# Density, maximum zone-centre phonon frequency without LO shift and volume per atom across crystals of space group C222

The table below lists the density, maximum zone-centre phonon frequency without LO shift and volume per atom of 11 crystals of space group C222, all calculated with PET-MAD-S 1.6 in UPET.

| crystal | density (g/cm³) | max. phonon at Γ, no LO shift (cm⁻¹) | volume per atom (Å³) |
|---|---|---|---|
| TiV2Si6 | 4.58 | 421 | 12.829 |
| Sr2YTaF12 | 4.97 | 635 | 14.064 |
| Ti2SiGe | 4.99 | 368 | 16.335 |
| TiNb2Si6 | 5.20 | 383 | 14.280 |
| Zr3HfSi8 | 5.69 | 353 | 16.475 |
| Ti2VWSi8 | 5.78 | 450 | 13.298 |
| Ge2BiSb3Se8 | 5.99 | 177 | 26.762 |
| TiTa2Si6 | 7.57 | 386 | 14.100 |
| WMo2Si6 | 7.57 | 417 | 13.263 |
| In8CuAg3 | 8.31 | 182 | 21.751 |
| In5Pb3 | 8.72 | 125 | 28.450 |

Sr2YTaF12 has the highest maximum zone-centre phonon frequency without LO shift in the table (635 cm⁻¹), and In5Pb3 has the lowest maximum zone-centre phonon frequency without LO shift (125 cm⁻¹). As a rule, a larger volume per atom goes along with a lower maximum zone-centre phonon frequency without LO shift in this table, though it doesn't hold for every pair. Sr2YTaF12 doesn't fit that tendency. Its volume per atom is larger than that of TiV2Si6 (14.064 Å³ against 12.829 Å³), yet its maximum zone-centre phonon frequency without LO shift is higher (635 cm⁻¹ against 421 cm⁻¹).